Computed volume per atom and density of crystals of space group Pm-3m

Calculated values (vdW-DF-cx, SIESTA) of the volume per atom and density are listed for 17 crystals of space group Pm-3m. Mean atomic mass: taken from the formula, not from the calculations.

| crystal | mean atomic mass (u) | volume per atom (Å³) | density (g/cm³) |
|---|---|---|---|
| NaLi3H4 | 5.98 | 10.0 | 0.99 |
| Li4H3I | 19.71 | 16.5 | 1.99 |
| Li4HI3 | 51.18 | 24.5 | 3.46 |
| Ca3SbN | 51.20 | 22.4 | 3.80 |
| Ca3CdF8 | 32.05 | 13.4 | 3.98 |
| Ca3TlN | 67.72 | 23.3 | 4.82 |
| Ca3BiN | 68.64 | 22.9 | 4.97 |
| Ba3PN | 91.39 | 30.2 | 5.03 |
| Ba3AsN | 100.18 | 30.8 | 5.40 |
| CaCd3F8 | 44.11 | 13.1 | 5.59 |
| Se | 78.97 | 22.9 | 5.73 |
| Ni3PtSi8 | 49.65 | 14.2 | 5.81 |
| MgZn3O4 | 35.56 | 9.8 | 6.01 |
| Ti3InN | 54.49 | 14.5 | 6.24 |
| Te | 127.60 | 32.4 | 6.53 |
| Y3TlC | 96.62 | 23.2 | 6.91 |
| Cr3GaO | 48.34 | 11.0 | 7.32 |

Range of the volume per atom: from 9.8 Å³ for MgZn3O4 to 32.4 Å³ for Te. Crystals with a higher mean atomic mass mostly have a larger volume per atom as well.

Cr3GaO and Li4H3I go against this. Cr3GaO has the higher mean atomic mass (48.34 u against 19.71 u), yet its volume per atom is smaller: 11.0 Å³ against 16.5 Å³. For the 6 crystals that contain nitrogen, the volume per atom averages 24.0 Å³. For the remaining crystals it averages 17.4 Å³.